**Computed elastic constant C13, volume per atom, Young's modulus and elastic constant C44 of crystals of space group P3m1**

For 10 crystals of space group P3m1, I calculated the elastic constant C13, volume per atom, Young's modulus and elastic constant C44 with PBEsol, using VASP. The values are collected below.

```
crystal	C13 (GPa)	volume per atom (Å³)	Young's modulus (GPa)	C44 (GPa)
Mg4TeSe3	32.78	27.82	36.48	12
GeSn2Te2Se	30.22	27.82	67.46	35
CaCd2SbP	30.66	24.78	68.54	24
Al2InAs3	35.96	24.60	87.79	30
BaTiS3	48.16	22.93	63.64	35
Zn3HgS4	47.66	20.67	72.98	24
In3NiCu	55.62	17.97	110.05	48
AlB3AsP3	45.44	14.04	219.47	72
TaVN	178.76	11.83	353.76	114
Hf2NbCN2	191.57	11.30	459.88	222
```

At the upper end of the Young's modulus values is Hf2NbCN2 with 459.88 GPa. At the lower end is Mg4TeSe3 with 36.48 GPa. Crystals with a higher Young's modulus tend to have a smaller volume per atom, although the trend is not strict. Compare CaCd2SbP with BaTiS3. The Young's modulus is 68.54 GPa for CaCd2SbP and 63.64 GPa for BaTiS3, so it is higher for CaCd2SbP, yet the volume per atom of CaCd2SbP, 24.78 Å³, is larger than the 22.93 Å³ of BaTiS3.